# Calculated surface energy and band gap of films that contain sulfur

Listed below are the surface energy and band gap of 8 films that contain sulfur, as calculated with PBE in SIESTA.

```
crystal	crystal structure	film	surface energy (J/m²)	band gap (eV)
Zn3Cd2Te2S3(11-20)	R3m	4.2 Å	0.181	2.7
ZnCdSeS(11-20)	P3m1	6.1 Å	0.277	2.2
LiCuS(11-20)	P6_3/mmc	9.7 Å	0.594	2.2
Sn2SeS(100)	Pmn2_1	4.1 Å	0.260	0.9
NaSbSeS(11-20)	R3m	6.1 Å	0.475	0.7
Rb2PtS2(100)	Immm	3.7 Å	0.579	0.0
InS(010)	Pnnm	21.4 Å	0.762	0.0
Ni3S2(0001)	R32	7.1 Å	1.331	0.0
```

Crystals with a higher surface energy tend to have a smaller band gap. One deviation is seen for LiCuS(11-20) compared with NaSbSeS(11-20): the surface energy is higher for LiCuS(11-20) (0.594 J/m²) than for NaSbSeS(11-20) (0.475 J/m²), whereas the band gap of LiCuS(11-20) (2.2 eV) is larger than that of NaSbSeS(11-20) (0.7 eV). A mean surface energy of 0.337 J/m² is obtained for the 3 crystals that contain selenium, and one of 0.689 J/m² for the rest. Values of the surface energy range from 0.181 J/m² for Zn3Cd2Te2S3(11-20) to 1.331 J/m² for Ni3S2(0001).